**Worked example: the work function and density of states near the Fermi level of films with (11-20) faces**

The following table gives calculated values for the work function and density of states near the Fermi level of 13 films with (11-20) faces. The calculations were carried out in SIESTA 5.4.2 with PBEsol. The crystal structures used here had previously been relaxed with PBE.

| crystal | crystal structure | film | work function (eV) | DOS within 0.2 eV of the Fermi level (states/eV per atom) |
|---|---|---|---|---|
| ScTaC2(11-20) | R-3m | 6.4 Å | 3.2 | 0.188 |
| Al2CuAg(11-20) | R3m | 7.2 Å | 4.1 | 0.334 |
| Nb2CN(11-20) | R-3m | 7.9 Å | 3.6 | 0.396 |
| MoC(11-20) | WC type | 7.3 Å | 4.0 | 0.460 |
| Mn2TeS(11-20) | R3m | 6.3 Å | 5.0 | 0.484 |
| Al3NiPt(11-20) | P3m1 | 4.1 Å | 4.6 | 0.528 |
| InCuAuSb(11-20) | P3m1 | 6.5 Å | 4.5 | 0.550 |
| HfTiN2(11-20) | P-6m2 | 9.2 Å | 3.3 | 0.584 |
| TiNbN2(11-20) | P3m1 | 8.0 Å | 3.2 | 0.615 |
| Nb2AlC(11-20) | P6_3/mmc | 7.8 Å | 3.3 | 0.621 |
| TaNbN2(11-20) | P-6m2 | 5.9 Å | 3.9 | 0.625 |
| FePd(11-20) | R-3m | 6.8 Å | 4.2 | 0.984 |
| LaI(11-20) | NiAs type | 6.0 Å | 2.3 | 1.132 |

Among these crystals, the density of states near the Fermi level is highest for LaI(11-20) and lowest for ScTaC2(11-20), with values of 1.132 states/eV per atom and 0.188 states/eV per atom respectively. Knowing the density of states near the Fermi level of a crystal in this table does not allow a reliable guess at its work function. It is useful to divide the table into two groups. For the 4 crystals that contain carbon, the mean density of states near the Fermi level is 0.416 states/eV per atom. For the other crystals it is 0.648 states/eV per atom.